## Crystals of two elements: static permittivity, refractive index, maximum zone-centre phonon frequency without LO shift and mean nearest-neighbour distance

Here we look at 6 crystals of two elements. For each of them the table gives the static permittivity, refractive index, maximum zone-centre phonon frequency without LO shift and mean nearest-neighbour distance, calculated with PBE in VASP.

| crystal | structure | static relative permittivity | long-wavelength refractive index | max. phonon at Γ, no LO shift (cm⁻¹) | mean nearest-neighbour distance (Å) |
|---|---|---|---|---|---|
| BaO | rock salt | 114 | 2.04 | 72.49 | 2.807 |
| PbF2 | fluorite | 33 | 1.81 | 239.68 | 2.596 |
| ZnO | rock salt | 30 | 2.35 | 210.44 | 2.169 |
| ScF3 | ReO3 type | 8 | 1.49 | 432.43 | 2.035 |
| LiF | rock salt | 10 | 1.43 | 279.33 | 2.030 |
| Si3N4 | P6_3/m | 8 | 2.07 | 1027.45 | 1.744 |

The mean nearest-neighbour distance of BaO, 2.807 Å, is the largest in the table, while that of Si3N4, 1.744 Å, is the smallest. There is a tendency in the table for the mean nearest-neighbour distance to be larger where the static permittivity is higher. An exception is LiF. Its static permittivity (10) is higher than that of ScF3 (8), while its mean nearest-neighbour distance (2.030 Å) is smaller than that of ScF3 (2.035 Å).